# Computed substitution energy and density of states near the Fermi level for bismuth-doped crystals

Calculations with PBE in Quantum ESPRESSO were carried out for 13 bismuth-doped crystals. The resulting substitution energy and density of states near the Fermi level are summarized in the table.

| crystal | crystal structure | defect | substitution energy (eV) | DOS within 0.4 eV of the Fermi level (states/eV per atom) |
|---|---|---|---|---|
| NiSb2 | Pnnm | Bi-doped, cell of 24 atoms | 0.31 | 0.46 |
| VO2 | P4_2/mnm | Bi-doped, cell of 24 atoms | 4.66 | 0.44 |
| ZrHfTiN3 | P3m1 | Bi-doped, cell of 24 atoms | 7.43 | 0.35 |
| HfTiBN | R3m | Bi-doped, cell of 28 atoms | 6.69 | 0.32 |
| HfN | rock salt | Bi-doped, cell of 32 atoms | 7.47 | 0.30 |
| MgCu2Sn | P6_3/mmc | Bi-doped, cell of 24 atoms | 0.66 | 0.30 |
| MgHf2IN3 | P4/mmm | Bi-doped, cell of 28 atoms | 6.38 | 0.25 |
| ZrHfCN | P4/mmm | Bi-doped, cell of 32 atoms | 6.89 | 0.22 |
| Pd6Si2Ge | P3 | Bi-doped, cell of 27 atoms | 1.78 | 0.22 |
| Ge2Sn | P-3m1 | Bi-doped, cell of 24 atoms | 0.51 | 0.21 |
| Si5GeC4 | Cm | Bi-doped, cell of 30 atoms | 4.74 | 0.15 |
| Ta3WN4 | P-6m2 | Bi-doped, cell of 32 atoms | 4.04 | 0.13 |
| CdSn5O6 | Pmm2 | Bi-doped, cell of 24 atoms | 0.84 | 0.13 |

For the remaining crystals the mean density of states near the Fermi level is 0.29 states/eV per atom, whereas for the 3 crystals that contain germanium it is 0.19 states/eV per atom. For the crystals considered here, density of states near the Fermi level and substitution energy vary largely independently of each other.

Neutral defects are assumed throughout, and atoms added or removed are taken from or given to the pure elements.